Listed below are the band gaps of 14 crystals of three elements, as calculated with PBE0@PBE in GPAW 26.7.0. Before these calculations, the crystal structures had been relaxed with PBEsol. The mean atomic mass is not a result of the calculations. It follows directly from the chemical formula.

| crystal | structure | mean atomic mass (u) | band gap (eV) |
|---|---|---|---|
| CsAuSe | Cmcm | 136.3 | 3.24 |
| Au2GeS3 | Cc | 93.8 | 1.35 |
| LiBiSe2 | R-3m | 93.5 | 1.97 |
| SeICl | R-3 | 80.4 | 2.19 |
| SrMg2Sb2 | P-3m1 | 76.0 | 2.09 |
| Sb4SeS5 | P2_1/m | 72.6 | 2.22 |
| TlPO3 | P-42_1c | 56.7 | 5.18 |
| SrCdF4 | R-3m | 46.0 | 7.05 |
| K4IF3 | Pm-3m | 42.5 | 6.61 |
| K3NaF4 | Pm-3m | 27.0 | 8.74 |
| Si5GeN8 | Pm | 23.2 | 6.32 |
| Na5Li3O4 | P-43m | 16.6 | 4.99 |
| Li8ZrO6 | R-3 | 16.2 | 7.73 |
| SiC5N8 | I-4 | 14.3 | 4.95 |

The largest band gap in the table belongs to K3NaF4, at 8.74 eV, and the smallest to Au2GeS3, at 1.35 eV. Across the table, a lower mean atomic mass is mostly found in crystals whose band gap is larger. Not every pair follows this. SrCdF4 has a larger band gap than SiC5N8, 7.05 eV against 4.95 eV, yet its mean atomic mass is higher: 46.0 u against 14.3 u. Likewise, CsAuSe has a larger band gap than SrMg2Sb2 (3.24 eV and 2.09 eV, respectively), while its mean atomic mass is higher than that of SrMg2Sb2 (136.3 u against 76.0 u). The 3 crystals that contain fluorine have a mean band gap of 7.47 eV. For the others, the mean is 3.84 eV.